### Crystals of space group P-6m2 compared by net spin moment per atom, degree of spin polarisation near the Fermi level, mean nearest-neighbour distance and density of states near the Fermi level

The table below lists the net spin moment per atom, degree of spin polarisation near the Fermi level, mean nearest-neighbour distance and density of states near the Fermi level of 6 crystals of space group P-6m2, as calculated with PBEsol in VASP 6.6.1.

| crystal | net moment per atom (μB) | degree of spin polarisation (%) | mean nearest-neighbour distance (Å) | DOS within 0.2 eV of the Fermi level (states/eV per atom) |
|---|---|---|---|---|
| Cr4AlSnC2 | 0.1 | 6.54 | 2.153 | 0.9 |
| Fe7Co | 0.1 | 5.30 | 2.371 | 1.3 |
| Cr3Fe3Sn2 | 0.9 | 14.61 | 2.443 | 0.8 |
| V3Mn3Sn2 | 0.4 | 11.32 | 2.532 | 0.9 |
| La2FeP2Se | 0.7 | 99.50 | 2.559 | 0.6 |
| NiAg9 | 0.0 | 13.31 | 2.778 | 0.4 |

There is a tendency for density of states near the Fermi level and mean nearest-neighbour distance to run in opposite directions: a higher density of states near the Fermi level generally comes with a smaller mean nearest-neighbour distance. The tendency has exceptions. One is Fe7Co, which has a higher density of states near the Fermi level than Cr4AlSnC2 (1.3 states/eV per atom against 0.9 states/eV per atom) but a mean nearest-neighbour distance of 2.371 Å, larger than the 2.153 Å of Cr4AlSnC2. The mean nearest-neighbour distance ranges from 2.153 Å for Cr4AlSnC2 to 2.778 Å for NiAg9.